## Crystals of space group P2/m: formation energy and density of states near the Fermi level

For 12 crystals of space group P2/m, we worked out the formation energy and density of states near the Fermi level. The method was PBEsol, and the program was VASP. The table shows the values. We did not calculate the mean atomic mass. It comes directly from the formula of each crystal.

| crystal | mean atomic mass (u) | formation energy (eV/atom) | DOS within 0.2 eV of the Fermi level (states/eV per atom) |
|---|---|---|---|
| Ti2NbMoN4 | 42.6 | −1.387 | 0.457 |
| Al3Ni2Ag | 51.0 | −0.379 | 0.308 |
| Li3PtSn4 | 86.3 | −0.295 | 0.397 |
| NiSbS4 | 51.4 | −0.202 | 0.489 |
| NiSbSe4 | 82.7 | −0.201 | 0.481 |
| NiSbTe4 | 115.1 | −0.112 | 0.587 |
| Fe3NiPt3Ir | 125.5 | −0.086 | 0.780 |
| Fe5CoNi4 | 57.3 | −0.028 | 0.795 |
| CuAu3Bi4 | 186.3 | −0.023 | 0.404 |
| CoCuPt2 | 128.2 | −0.016 | 1.200 |
| MnFe5 | 55.7 | 0.032 | 1.040 |
| Ni5Pd3 | 76.6 | 0.047 | 1.601 |

The formation energy is highest for Ni5Pd3, at 0.047 eV/atom. It is lowest for Ti2NbMoN4, at −1.387 eV/atom. In most cases, a higher density of states near the Fermi level goes with a higher formation energy. There may be exceptions.

Compare NiSbS4 with CuAu3Bi4. The density of states near the Fermi level is higher for NiSbS4 (0.489 states/eV per atom) than for CuAu3Bi4 (0.404 states/eV per atom). But the formation energy of NiSbS4 (−0.202 eV/atom) is lower than that of CuAu3Bi4 (−0.023 eV/atom). In the series NiSbS4 −0.202 eV/atom, NiSbSe4 −0.201 eV/atom, NiSbTe4 −0.112 eV/atom, one element moves down its group. The formation energy goes up every time.